Mean nearest-neighbour distance, bulk modulus and elastic constant C13 for a set of crystals that contain oxygen

Calculations with N12 in VASP have given us the mean nearest-neighbour distance, bulk modulus and elastic constant C13 of 9 crystals that contain oxygen, which are set out in the table below.

| crystal | structure | mean nearest-neighbour distance (Å) | bulk modulus (GPa) | C13 (GPa) |
|---|---|---|---|---|
| Rb2KTaNb2O9 | P3m1 | 2.06 | 109 | 43.62 |
| MgTiO3 | R3c | 1.87 | 171 | 93.76 |
| BaSrTi2O6 | R3m | 2.03 | 125 | 45.54 |
| Rb2KNb3O9 | P3m1 | 2.05 | 99 | 37.96 |
| BaTiO3 | R3m | 2.04 | 110 | 31.13 |
| K2O | rutile | 2.63 | 23 | 18.81 |
| Mg2ZnCdO4 | R-3m | 2.13 | 163 | 97.37 |
| LuAuO2 | P6_3/mmc | 2.07 | 131 | 101.59 |
| MgSiO3 | R3c | 1.79 | 241 | 116.33 |

There is a general tendency for the bulk modulus to be higher where the elastic constant C13 is higher, even if not every crystal follows it. This tendency does not hold everywhere. LuAuO2 has a higher elastic constant C13 than MgTiO3 (101.59 GPa against 93.76 GPa), yet its bulk modulus of 131 GPa is lower than the 171 GPa of MgTiO3. Among these crystals, MgSiO3 has the highest elastic constant C13, at 116.33 GPa, while K2O has the lowest, at 18.81 GPa.

The calculations do not establish that all of these crystals can be made, and some of them are purely hypothetical.